## Crystals that contain cadmium, calculated band gaps

Below are band gaps of 10 crystals that contain cadmium. We calculated them with GPAW 26.7.0 at the LDA level. We did not relax the structures again here. They had already been relaxed with PBE+D3(BJ). The mean atomic mass is not a calculated result. It follows from the formula.

| crystal | structure | mean atomic mass (u) | band gap (eV) |
|---|---|---|---|
| Al2CdSiO6 | P-3m1 | 29.05 | 0.417 |
| CaCdF4 | P4/nmm | 38.08 | 2.127 |
| Zn2Cd3Sn3O8 | P4mm | 59.51 | 0.000 |
| ZnCdSn2O4 | P4mm | 59.90 | 1.052 |
| Zr2CdHgP3Cl3 | Cm | 69.47 | 0.351 |
| CdPbSeS | P-6m2 | 107.66 | 0.000 |
| CdHg3Br8 | P-42m | 112.78 | 1.304 |
| CdPbSe2 | P-6m2 | 119.39 | 0.000 |
| CdI2 | P6_3mc | 122.07 | 2.140 |
| CdPbI4 | P2/m | 137.87 | 2.041 |

We see no clear pattern between mean atomic mass and band gap in this set. Compare Zn2Cd3Sn3O8 and ZnCdSn2O4. The mean atomic mass is almost equal (59.51 u and 59.90 u). The band gap is clearly different (0.000 eV and 1.052 eV).